# Calculated heat capacity at 300 K and formation energy for crystals of space group I-4

Here are 15 crystals of space group I-4. The columns show heat capacity at 300 K and formation energy. These are calculated values. The method is PET-OMAD-S, and the program is UPET 0.3.1.

| crystal | isobaric heat capacity at 300 K (J/(K·mol of atoms)) | formation energy (eV/atom) |
|---|---|---|
| Ga2HgS4 | 22.7 | −0.583 |
| HgAl2Se4 | 23.2 | −0.667 |
| ZnAlGaSe4 | 23.4 | −0.704 |
| ZnAlInSe4 | 23.6 | −0.678 |
| AlInCdSe4 | 23.6 | −0.653 |
| LiGa2CuTe4 | 23.7 | −0.395 |
| Ga2CdSe4 | 23.8 | −0.588 |
| ZnIn2Se4 | 24.0 | −0.562 |
| AlGaAg2Te4 | 24.0 | −0.246 |
| In2HgSe4 | 24.2 | −0.437 |
| Ga2CdTe4 | 24.3 | −0.323 |
| Ga2HgTe4 | 24.3 | −0.260 |
| GaInCdTe4 | 24.3 | −0.326 |
| ZnGaInTe4 | 24.3 | −0.328 |
| In2CdTe4 | 24.5 | −0.321 |

The top value of the heat capacity at 300 K belongs to In2CdTe4: 24.5 J/(K·mol of atoms). The bottom value belongs to Ga2HgS4: 22.7 J/(K·mol of atoms). The formation energy and the heat capacity at 300 K tend to rise together. A higher formation energy usually comes with a higher heat capacity at 300 K. Some crystals may not follow. An exception is AlGaAg2Te4 compared with GaInCdTe4. Its formation energy is higher: −0.246 eV/atom versus −0.326 eV/atom. Its heat capacity at 300 K is lower: 24.0 J/(K·mol of atoms) versus 24.3 J/(K·mol of atoms). The mean heat capacity at 300 K is 24.2 J/(K·mol of atoms) for the 7 crystals that contain tellurium. It is 23.6 J/(K·mol of atoms) for the remaining ones.